### Density, volume per atom and band gap of crystals that contain germanium

The table below gives the density, volume per atom and band gap for 11 crystals that contain germanium. All numbers come from LDA calculations run in ABINIT.

| crystal | density (g/cm³) | volume per atom (Å³) | band gap (eV) |
|---|---|---|---|
| Si3GeO8 (Cmmm) | 4.94 | 8.0 | 4.3 |
| Li8GeO6 (P6_3cm) | 2.83 | 8.8 | 3.9 |
| TaAlSiGeO8 (I-4m2) | 6.20 | 9.7 | 3.8 |
| TaAlGe2O8 (I-4m2) | 6.55 | 10.2 | 3.9 |
| ZrTiGe2O6 (P4mm) | 5.08 | 12.4 | 1.4 |
| ZrTiGe2O6 (I4mm) | 5.00 | 12.6 | 1.5 |
| GeO2 (P3_121) | 4.49 | 12.9 | 3.5 |
| GeS (rock salt) | 4.69 | 18.5 | 0.0 |
| SiGe (R-3m) | 4.03 | 20.7 | 0.3 |
| MgGeAs2 (I-42d) | 4.28 | 23.9 | 0.7 |
| GeSnO4 (F-43m) | 2.94 | 24.1 | 2.2 |

Of all crystals in the table, GeSnO4 has the largest volume per atom, at 24.1 Å³. Si3GeO8 has the smallest volume per atom, at 8.0 Å³. The columns for band gap and volume per atom show a trend. The volume per atom mostly decreases as the band gap increases.

One exception can be seen when GeSnO4 is compared with GeS. GeSnO4 has the larger band gap, 2.2 eV against 0.0 eV. But its volume per atom is larger, 24.1 Å³ against 18.5 Å³. The tendency also fails for GeO2 and ZrTiGe2O6 (P4mm). GeO2 has a band gap of 3.5 eV, while ZrTiGe2O6 (P4mm) has 1.4 eV. So GeO2 has the larger band gap. Its volume per atom is larger, though, with 12.9 Å³ against 12.4 Å³ for ZrTiGe2O6 (P4mm). The mean volume per atom differs between two groups. It is 12.3 Å³ for the 8 crystals that contain oxygen. It is 21.0 Å³ for the others.